Minimum direct gap and effective hole mass of crystals that contain hafnium

This table covers 10 crystals that contain hafnium. For each crystal it gives the minimum direct gap and effective hole mass. The values come from calculations with r2SCAN in the unnamed plane-wave code.

```
crystal       structure  minimum direct gap (eV)  hole mass (mₑ)
HfRhBi     half-Heusler                     0.52            0.22
HfS2             Pca2_1                     1.77            0.39
CaHfN2         I4_1/amd                     0.50            0.59
ZrHfSn2O6           R3m                     3.19            0.96
HfSi7C8             R3m                     1.40            1.08
KLaHf2O6          I-42m                     4.64            1.29
HfSn3O8           P-42m                     2.48            1.31
HfSiO4            P-3m1                     4.36            1.38
Hf3SnO8            Amm2                     3.75            1.53
BaSrHf2O6          Cmmm                     4.36            1.56
```

BaSrHf2O6 has the largest effective hole mass, with 1.56 mₑ. HfRhBi has the smallest, with 0.22 mₑ. As a rule, a larger minimum direct gap goes with a larger effective hole mass in this table. An exception is KLaHf2O6. Its minimum direct gap of 4.64 eV is larger than the 3.75 eV of Hf3SnO8. Its effective hole mass of 1.29 mₑ is smaller than the 1.53 mₑ of Hf3SnO8. Split the table into two groups. The 6 crystals that contain oxygen have a mean effective hole mass of 1.34 mₑ. The rest have a mean of 0.57 mₑ.